The table below lists the effective electron mass and minimum direct gap of 6 crystals that contain scandium, calculated with PBE in VASP 6.6.1. The crystal structures had been relaxed with PBEsol before these calculations. Note that the mean atomic mass column comes from the chemical formula, not from the calculations.

```
crystal    structure  electron mass (mₑ)  mean atomic mass (u)  minimum direct gap (eV)
Sc2AlGaN4     P4/mmm                0.30                  30.3                    0.771
LaSc2S4Br     P4/mmm                0.73                  54.6                    0.764
ScAl4GaN6         Cm                0.31                  25.6                    3.612
ScInN2        P4/mmm                0.12                  46.9                    0.975
Sc3In2N5        C2/m                0.48                  43.5                    1.518
Sc2GaInO6      P-6m2                0.41                  37.0                    2.676
```

The minimum direct gap ranges from 0.764 eV for LaSc2S4Br to 3.612 eV for ScAl4GaN6. Crystals with a higher mean atomic mass tend to have a smaller minimum direct gap, although the trend is not strict. One departure from the trend: Sc3In2N5 has a higher mean atomic mass than Sc2AlGaN4 (43.5 u versus 30.3 u), while its minimum direct gap is larger (1.518 eV versus 0.771 eV). Averaged over the 3 crystals that contain gallium, the minimum direct gap is 2.353 eV. For the rest of the table the mean is 1.086 eV.